Calculated values of the Poisson's ratio, volume per atom and Debye temperature follow for 18 crystals that contain aluminium. The method is PET-OMat-S, and the program is UPET.

```
crystal       structure  Poisson's ratio  volume per atom (Å³)  elastic Debye temperature (K)
Al3NiAgIr          P4mm            0.319                  14.1                            361
Sr3AlN3          P6_3/m            0.250                  19.6                            357
Al3In5Sb6As2         Pm            0.275                  32.2                            224
Al6Ni3PtRu2          Cm            0.314                  13.0                            436
Al4Sb3As            R3m            0.260                  28.5                            296
Al4FeOs          Pmc2_1            0.283                  13.7                            447
K4Na2Al2AsP3         Cm            0.218                  26.4                            294
Al2CoNi         Heusler            0.321                  11.9                            483
Al3CuRu2         P4/mmm            0.258                  13.5                            502
Cr4AlS8           F-43m            0.219                  16.2                            478
AlGaIn2AsP3        Pmm2            0.265                  24.2                            333
AlCoNi             I4mm            0.332                  11.5                            439
Zn2AlCuSe4        I-42m            0.293                  22.9                            284
AlCoNiPt           Pmmm            0.319                  12.6                            368
Al2Co3Cu3          Amm2            0.337                  11.8                            401
Al6CoCu2          P-3m1            0.321                  15.8                            416
Al6InSb7            R3m            0.267                  31.1                            257
ZrAl2Sn            Pmm2            0.272                  20.4                            341
```

In most cases, a crystal whose Poisson's ratio is higher has a smaller volume per atom. Compare Al3In5Sb6As2 with Cr4AlS8: the Poisson's ratio is 0.275 and 0.219, so Al3In5Sb6As2 has the higher Poisson's ratio. The volume per atom of Al3In5Sb6As2 (32.2 Å³) is nevertheless larger than that of Cr4AlS8 (16.2 Å³). Likewise, Zn2AlCuSe4 has a higher Poisson's ratio than Al3CuRu2 (0.293 vs. 0.258) and nevertheless a larger volume per atom (22.9 Å³ vs. 13.5 Å³). K4Na2Al2AsP3 and Cr4AlS8 have nearly the same Poisson's ratio (0.218 and 0.219) but clearly different values of volume per atom (26.4 Å³ and 16.2 Å³). Highest value of Poisson's ratio: Al2Co3Cu3, 0.337. Lowest value: K4Na2Al2AsP3, 0.218.